Using SevenNet-0 in SevenNet 0.13.0, the density, volume per atom and Young's modulus were calculated for 9 crystals of space group P2_1/c, and the results are tabulated below.

```
crystal     density (g/cm³)  volume per atom (Å³)  Young's modulus (GPa)
Rb2BaSrBr6            3.439                  42.3                  13.80
CaMgTe4               4.844                  32.8                  17.07
MgPdTe4               6.558                  27.1                  21.63
Ag2Te                 8.073                  23.5                  30.96
MgCoTe4               6.620                  24.8                  48.96
Na2CuSi2O6            2.934                  13.5                  52.04
HfS2                  6.722                  20.0                  86.98
TaRuO4                9.105                  10.5                 213.68
HfZn2SiO6             7.195                  10.0                 251.37
```

The Young's modulus and the volume per atom broadly run in opposite directions: crystals with a higher Young's modulus generally have a smaller volume per atom. For MgCoTe4 and Ag2Te the order is different: MgCoTe4 has the higher Young's modulus (48.96 GPa versus 30.96 GPa), while its volume per atom (24.8 Å³) is larger than that of Ag2Te (23.5 Å³). HfZn2SiO6 has the highest Young's modulus (251.37 GPa), while Rb2BaSrBr6 has the lowest Young's modulus (13.80 GPa). Of the entries, 3 contain oxygen. Their mean Young's modulus is 172.36 GPa, compared with 36.57 GPa for the others.